### Crystals that contain aluminium: band gap and refractive index

In this section we look at 9 crystals that contain aluminium, whose band gap and refractive index were calculated with PBE+D3(BJ) in Quantum ESPRESSO and are given in the table below. The geometries entering these calculations come from a prior relaxation with PBE. Unlike the other columns, the mean atomic mass is not calculated but simply read off from the formula.

| crystal | structure | mean atomic mass (u) | band gap (eV) | long-wavelength refractive index |
|---|---|---|---|---|
| AlHO2 | Pmn2_1 | 15.0 | 5.7 | 1.79 |
| NaAlO2 | R-3m | 20.5 | 4.7 | 1.73 |
| AlN | wurtzite | 20.5 | 4.1 | 2.12 |
| AlN | zinc blende | 20.5 | 3.3 | 2.14 |
| AlN | P6_3/mmc | 20.5 | 3.3 | 2.15 |
| AlN | NiAs type | 20.5 | 4.8 | 2.29 |
| K2NaAlF6 | Fm-3m | 24.2 | 6.9 | 1.40 |
| AlP | zinc blende | 29.0 | 1.6 | 2.85 |
| AlAs | zinc blende | 51.0 | 1.5 | 3.08 |

We can see a general tendency here: where the refractive index is higher, the band gap is mostly smaller. The tendency does not hold for AlN (NiAs type) and AlN (wurtzite). With a higher refractive index (2.29 against 2.12), AlN (NiAs type) still has a larger band gap (4.8 eV against 4.1 eV).